What you see in the table are the maximum atomic spin moments of 9 crystals of space group Aem2, calculated with r2SCAN using VASP. These calculations use structures that were relaxed with a different method, PBE+U. Keep in mind that the mean atomic mass comes from the formula, not from the calculations.

| crystal | mean atomic mass (u) | max. spin moment of an atom (μB) |
|---|---|---|
| YVSe2O8 | 35.48 | 0.00 |
| YVS2O8 | 27.66 | 0.00 |
| Sr3V2TlO8 | 49.79 | 0.78 |
| LiVPO5 | 21.11 | 1.04 |
| CrBiS2O8 | 37.76 | 1.18 |
| CaLaVO4 | 41.99 | 1.79 |
| CaLuVO4 | 47.14 | 1.80 |
| SrLaVO4 | 48.78 | 1.80 |
| BaLaMnO4 | 56.45 | 3.79 |

A quick split helps here: the 3 crystals that contain lanthanum come to 2.46 μB in mean maximum atomic spin moment, the others to 0.80 μB. In general, a larger maximum atomic spin moment comes with a higher mean atomic mass in this table, with some exceptions. One pair that breaks the pattern is CaLaVO4 and Sr3V2TlO8. The maximum atomic spin moment of CaLaVO4 is 1.79 μB and that of Sr3V2TlO8 is 0.78 μB, yet the mean atomic mass of CaLaVO4, 41.99 u, is lower than the 49.79 u of Sr3V2TlO8. Comparing LiVPO5 with YVSe2O8 likewise goes against the trend. With 1.04 μB, LiVPO5 has a larger maximum atomic spin moment than YVSe2O8 at 0.00 μB, but LiVPO5 ends up with a mean atomic mass of 21.11 u, which is lower than the 35.48 u we get for YVSe2O8.